## Phosphorus-doped crystals and their distance to the site's neighbours and maximum gap near the Fermi level

This table covers 7 phosphorus-doped crystals. Their distance to the site's neighbours and maximum gap near the Fermi level were calculated with r2SCAN using VASP.

```
crystal   crystal structure                     defect  mean distance to neighbours (Å)  max. gap near the Fermi level (eV)
Si7Ge                   R3m  P-doped, cell of 32 atoms                           2.3463                                 0.6
K2SeS2               Cmc2_1  P-doped, cell of 30 atoms                           2.0815                                 1.0
LiCrO2                 R-3m  P-doped, cell of 28 atoms                           2.3018                                 1.3
LiNbO2             P6_3/mmc  P-doped, cell of 32 atoms                           2.3218                                 1.4
CaTe2                  Pa-3  P-doped, cell of 24 atoms                           2.4416                                 1.4
ZrO2               P4_2/nmc  P-doped, cell of 24 atoms                           2.3914                                 1.5
Na2MgSe2               Ibam  P-doped, cell of 30 atoms                           2.9270                                 1.6
```

Between P-doped Si7Ge, at 0.6 eV, and P-doped Na2MgSe2, at 1.6 eV, lie all other maximum gaps near the Fermi level of the table. The distance to the site's neighbours and the maximum gap near the Fermi level mostly rise together in this table. P-doped Si7Ge runs against this tendency: its distance to the site's neighbours of 2.3463 Å is larger than that of P-doped LiCrO2 (2.3018 Å), yet its maximum gap near the Fermi level, 0.6 eV, is smaller than the 1.3 eV of P-doped LiCrO2. Close in distance to the site's neighbours at 2.3463 Å and 2.3218 Å, P-doped Si7Ge and P-doped LiNbO2 stand well apart in maximum gap near the Fermi level, at 0.6 eV and 1.4 eV.